**Calculated band gap and bulk modulus of crystals that contain magnesium**

For 9 crystals that contain magnesium, the band gap and bulk modulus were calculated with PBEsol using the unnamed code and are given below. The band gaps given here, computed with PBEsol, are expected to lie below measured values.

| crystal | band gap (eV) | bulk modulus (GPa) |
|---|---|---|
| MgAl2O4 (spinel) | 5.21 | 190 |
| ScAlMgO4 (R3m) | 4.26 | 173 |
| MgZnO2 (R-3m) | 2.58 | 172 |
| MgZnO2 (P3m1) | 1.71 | 130 |
| SrMgF4 (Cmc2_1) | 6.73 | 67 |
| MgS (P6_3mc) | 3.30 | 58 |
| BaMgF4 (Cmc2_1) | 6.99 | 57 |
| MgSe (P6_3mc) | 2.52 | 48 |
| MgSe (F-43m) | 2.52 | 48 |

Crystals that contain oxygen, 4 in number, average 166 GPa in bulk modulus, while the rest average 56 GPa. The data give no clear link between the band gap and the bulk modulus.